# The densities of crystals of space group Imm2, calculated

Calculated values of densities follow for 10 crystals of space group Imm2. Method: LDA. Program: SIESTA. The column of mean atomic mass needs no calculation, only the formula.

| crystal | mean atomic mass (u) | density (g/cm³) |
|---|---|---|
| Ca3MgSe4 | 57.55 | 3.36 |
| Ga3AsP2 | 57.67 | 4.61 |
| TiMo3S8 | 49.35 | 4.86 |
| In3AsP2 | 80.22 | 5.15 |
| Ge5Sn | 80.31 | 5.44 |
| Ge9Pb | 86.09 | 5.86 |
| Zn2PbTe2Se | 112.02 | 5.99 |
| ZnCd2Hg2S5 | 85.17 | 6.08 |
| GeSn2C2 | 66.81 | 6.56 |
| Nb3WTe8 | 123.61 | 8.09 |

A higher mean atomic mass tends to go with a higher density, though not in every case. Not every pair follows the tendency. Ge9Pb has a higher mean atomic mass than GeSn2C2 (86.09 u and 66.81 u), but its density is lower (5.86 g/cm³ and 6.56 g/cm³). More room per atom makes Ge9Pb less dense than GeSn2C2: 24.4 Å³, compared with 16.9 Å³. That outweighs the greater mean atomic mass of Ge9Pb, since density is mean atomic mass divided by volume per atom. Nb3WTe8 has the highest density in the table, at 8.09 g/cm³, and Ca3MgSe4 the lowest, at 3.36 g/cm³.